Computed band gaps in crystals of space group P-62m

For this exercise I calculated the band gaps of 6 crystals of space group P-62m with LDA, running Quantum ESPRESSO, and collected the results in the table below. I took crystal structures that had already been relaxed with r2SCAN. The mean atomic mass column is taken from the formula, not from the calculations.

\begin{tabular}{lrr}
\hline
crystal & band gap (eV) & mean atomic mass (u) \\
\hline
MnFeP & 0.0 & 47.25 \\
Hf2P & 0.0 & 129.32 \\
NaCaP & 1.2 & 31.35 \\
Ba2H3NO6 & 2.7 & 32.31 \\
Ca2H3NO6 & 2.8 & 16.10 \\
Sr2H3NO6 & 2.8 & 24.02 \\
\hline
\end{tabular}

I split the table into the 3 crystals that contain oxygen and the remaining ones. Their mean band gaps are 2.8 eV and 0.4 eV. In most cases, the crystals whose band gap is larger are those whose mean atomic mass is lower. Not every pair fits. The mean atomic mass of Ba2H3NO6 is higher than that of NaCaP (32.31 u against 31.35 u), although the band gap of Ba2H3NO6 is larger (2.7 eV against 1.2 eV).